Below are calculated band gap and elastic constant C44 for 12 crystals of space group P3m1. The method throughout is LDA, and the code is SIESTA 5.4.2.

```
crystal     band gap (eV)  C44 (GPa)
PtSeS                 0.0       55.9
MgGeN2                0.2       52.9
MgZnO2                1.9       47.0
GaInAsN               0.0       30.5
SiSn                  0.0       29.9
Al2GaSb2As            0.5       29.8
Re2SeS3               0.0       29.1
Zn2TeSe               0.5       19.3
InAgAu3               0.0       11.8
MgCdHgTe3             0.5       10.4
Zn2PBr                0.0        7.5
Zn2AsBr               0.0        7.1
```

The elastic constant C44 ranges from 7.1 GPa for Zn2AsBr up to 55.9 GPa for PtSeS. In this table, the elastic constant C44 and the band gap show no clear relation to each other.

As a rule, LDA gives band gaps that are smaller than those measured.